UPET calculations with PET-OMat-S supplied the elastic constant C11, minimum optical phonon frequency and Debye temperature of the 8 crystals of four elements tabulated below. Only the formula is needed for the mean atomic mass, which is therefore not a result of the calculations.

```
crystal,C11 (GPa),mean atomic mass (u),min. optical phonon at Γ (cm⁻¹),elastic Debye temperature (K)
SmInRh2Bi (I4mm),75.87,136.0,43,151
GaCoAgAu (P4mm),137.14,108.4,79,210
TiCoRuW (P4mm),327.02,97.9,122,368
Ga2InSbAs2 (I-4m2),92.93,87.6,54,256
Be2GeSnAs4 (I-4),103.62,63.6,86,347
Hf2Ti2VN5 (I4mm),451.60,57.4,81,594
Al2GaInN4 (P-42m),250.40,36.8,153,631
CaCrB2O6 (R-3),249.47,21.0,179,597
```

In most cases, a crystal whose elastic constant C11 is higher also has a higher Debye temperature. TiCoRuW runs against this tendency: its elastic constant C11 of 327.02 GPa is higher than that of CaCrB2O6 (249.47 GPa), yet its Debye temperature, 368 K, is lower than the 597 K of CaCrB2O6. The 3 crystals that contain indium have a mean elastic constant C11 of 139.73 GPa. The others average 253.77 GPa. In this set the elastic constant C11 is highest for Hf2Ti2VN5 (451.60 GPa) and lowest for SmInRh2Bi (75.87 GPa).